## Ionisation energy, minimum direct gap and electron affinity in a set of films that contain oxygen

Below are ionisation energy, minimum direct gap and electron affinity for 14 films that contain oxygen. They come from calculations with LDA, carried out in VASP. Structural relaxation was done beforehand with PBEsol.

```
crystal         crystal structure    film  ionisation energy (eV)  minimum direct gap (eV)  electron affinity (eV)
GeSnO4(100)                  Cmmm  12.9 Å                     8.3                     0.81                     7.5
Ti2GeSnO8(010)               Immm   9.8 Å                     7.8                     0.95                     6.8
HfSiO4(010)                  Cmmm   6.5 Å                     7.6                     1.94                     5.7
SnSiO4(010)                  Cmmm   9.7 Å                     7.3                     1.37                     6.0
NaVO3(001)                   C2/c  11.1 Å                     7.2                     2.90                     4.3
AlNO4(100)                   P2_1  11.6 Å                     7.1                     1.80                     5.3
SiGeO4(001)               P-42_1m  11.2 Å                     6.8                     0.89                     5.9
LiAlO2(001)              P4_12_12   7.8 Å                     6.6                     3.75                     2.9
ScAl2InO6(010)             P2_1/c   7.7 Å                     6.6                     2.33                     4.3
Li2SnO3(100)               Cmc2_1  10.1 Å                     6.5                     2.25                     4.3
HfO2(001)                  rutile  11.2 Å                     5.8                     3.45                     2.4
IrWO4(100)                P-42_1m   9.2 Å                     5.7                     0.27                     5.5
Cu4SO(110)                  P-43m   6.4 Å                     5.6                     0.96                     4.9
In2CO(11-20)                P-6m2   3.9 Å                     5.1                     1.03                     4.9
```

In most pairs of crystals, the one with the larger minimum direct gap has the smaller electron affinity. For HfSiO4(010) and Cu4SO(110) the order is different: HfSiO4(010) has the larger minimum direct gap (1.94 eV versus 0.96 eV), while its electron affinity (5.7 eV) is larger than that of Cu4SO(110) (4.9 eV). Ti2GeSnO8(010) and IrWO4(100) form another exception: Ti2GeSnO8(010) has the larger minimum direct gap (0.95 eV against 0.27 eV), yet its electron affinity, 6.8 eV, is larger than the 5.5 eV of IrWO4(100). The minimum direct gap is largest for LiAlO2(001), with 3.75 eV, and smallest for IrWO4(100), with 0.27 eV.